**Calculated surface energy, mean nearest-neighbour distance and band gap of films that contain cadmium**

Calculated values of surface energy, mean nearest-neighbour distance and band gap are given below for 16 films that contain cadmium. All calculations used PBE and were run in VASP 6.6.1.

```
crystal           crystal structure    film  surface energy (J/m²)  mean nearest-neighbour distance (Å)  band gap (eV)
Zn2CdS3(100)                 Cmc2_1   5.9 Å                   0.36                                 2.33           2.58
Zn4CdSeS4(11-20)                R3m   5.9 Å                   0.32                                 2.34           2.20
ZnCdSe2(11-20)                 P3m1   8.4 Å                   0.20                                 2.49           1.71
MgZnCd2Te4(010)                  Cm   9.2 Å                   0.22                                 2.73           1.69
Zn2CdSe3(010)                  Imm2   6.2 Å                   0.32                                 2.48           1.69
Cd2P3Cl(001)                   C2/c   3.8 Å                   0.35                                 2.37           1.61
Cd3Se2S(100)                   Imm2   6.5 Å                   0.31                                 2.56           1.54
CaCd2As2(11-20)               P-3m1   4.5 Å                   0.54                                 2.74           1.06
Zn2CdO3(11-20)                 P3m1   6.7 Å                   0.66                                 1.96           1.00
Cd2Sn3O8(110)                  C2/m  10.9 Å                   0.90                                 2.08           0.97
MgCdS2(11-20)                  R-3m   7.6 Å                   0.63                                 2.49           0.93
BaCdSbF(100)                 P4/nmm   9.3 Å                   0.46                                 2.72           0.79
BaCd2BiSb(11-20)               P3m1   7.4 Å                   0.37                                 3.02           0.24
ZnCdO2(110)                  P4/mmm  11.5 Å                   0.37                                 2.22           0.00
La2CdCu2(100)                  Cmmm   4.3 Å                   0.98                                 2.76           0.00
Sc3Cd(0001)                P6_3/mmc  10.4 Å                   1.17                                 3.13           0.00
```

The data suggest that the surface energy is generally lower for crystals with a larger band gap. Cd2Sn3O8(110) and ZnCdO2(110) are an exception: the band gap of Cd2Sn3O8(110) is larger (0.97 eV against 0.00 eV), but its surface energy of 0.90 J/m² is higher than that of ZnCdO2(110) (0.37 J/m²). Zn2CdS3(100) and Cd3Se2S(100) should be flagged as well. In spite of the larger band gap of Zn2CdS3(100) (2.58 eV, compared with 1.54 eV for Cd3Se2S(100)), the surface energy of Zn2CdS3(100) is higher, at 0.36 J/m² against 0.31 J/m². Averaged over the 4 crystals that contain sulfur, the band gap is 1.81 eV. For the others the mean is 0.90 eV.